I used UPET with PET-OMAD-S to calculate the elastic constant C12 and Poisson's ratio of 11 crystals of three elements. The table collects the results.

| crystal | C12 (GPa) | Poisson's ratio |
|---|---|---|
| NbGeO4 (I-4m2) | 75.54 | 0.346 |
| SrOs4Sb12 (Im-3) | 52.06 | 0.299 |
| BaMgGa3 (I-4m2) | 29.30 | 0.237 |
| ZrGeO4 (I-4m2) | 104.86 | 0.360 |
| Nb3Al2W3 (R32) | 130.69 | 0.304 |
| In3Au2Sn (R3m) | 59.67 | 0.415 |
| InBSb2 (P-4m2) | 42.08 | 0.310 |
| Mg3Te2Se (P3m1) | 30.61 | 0.364 |
| SrHg2As2 (P-3m1) | 35.81 | 0.335 |
| In5Sb2P3 (I-4m2) | 27.22 | 0.314 |
| In2CS (P3m1) | 55.57 | 0.298 |

The elastic constant C12 ranges from 27.22 GPa for In5Sb2P3 to 130.69 GPa for Nb3Al2W3. I see no clear relation between the elastic constant C12 and the Poisson's ratio in this table.